## Calculated transverse speed of sound, longitudinal speed of sound and mean nearest-neighbour distance of crystals that contain silicon

Calculated values of transverse speed of sound, longitudinal speed of sound and mean nearest-neighbour distance are reported here for 15 crystals that contain silicon. They were obtained with Quantum ESPRESSO 7.5 at the PBE level.

| crystal | structure | transverse speed of sound (km/s) | longitudinal speed of sound (km/s) | mean nearest-neighbour distance (Å) |
|---|---|---|---|---|
| Si3N4 | Fd-3m | 7.929 | 12.58 | 1.8169 |
| SiO2 | rutile | 6.948 | 11.37 | 1.7744 |
| Mg4SiSnO8 | F-43m | 4.334 | 7.82 | 1.8878 |
| Si7Sn | I-42m | 4.293 | 7.15 | 2.3960 |
| Si7Sn | P-43m | 4.259 | 7.12 | 2.4115 |
| Ca6SiCO2 | Fm-3m | 4.405 | 7.04 | 2.5063 |
| Si9Pb | I-4 | 3.936 | 6.56 | 2.3963 |
| CaSi2 | P4_332 | 2.853 | 6.03 | 2.6138 |
| SrSi2 | CdI2 type | 3.157 | 5.44 | 2.6792 |
| HfNiSi | half-Heusler | 3.083 | 5.41 | 2.5093 |
| SrSi2 | P4_332 | 2.967 | 5.37 | 2.6878 |
| Cd4SiSnO8 | F-43m | 2.350 | 5.31 | 1.9614 |
| SiSn | zinc blende | 2.924 | 4.95 | 2.6286 |
| BaSi2 | P4_332 | 2.859 | 4.86 | 2.7721 |
| Sr2Si | antifluorite | 2.419 | 4.17 | 3.3058 |

The transverse speed of sound and the longitudinal speed of sound are positively correlated in this set, in that a higher transverse speed of sound usually goes together with a higher longitudinal speed of sound. SrSi2 (P4_332) and CaSi2 provide a counterexample. The transverse speed of sound of SrSi2 (P4_332) is higher (2.967 km/s against 2.853 km/s), but the longitudinal speed of sound of SrSi2 (P4_332) is lower (5.37 km/s against 6.03 km/s). A comparison of Ca6SiCO2 with Si7Sn (I-42m) gives a further counter-example. Despite its higher transverse speed of sound (4.405 km/s, against 4.293 km/s for Si7Sn (I-42m)), Ca6SiCO2 shows a longitudinal speed of sound of 7.04 km/s, which is lower than the value of 7.15 km/s obtained for Si7Sn (I-42m). The values CaSi2 2.853 km/s, SrSi2 (P4_332) 2.967 km/s, BaSi2 2.859 km/s show that the transverse speed of sound changes non-monotonically as the varying element descends its group.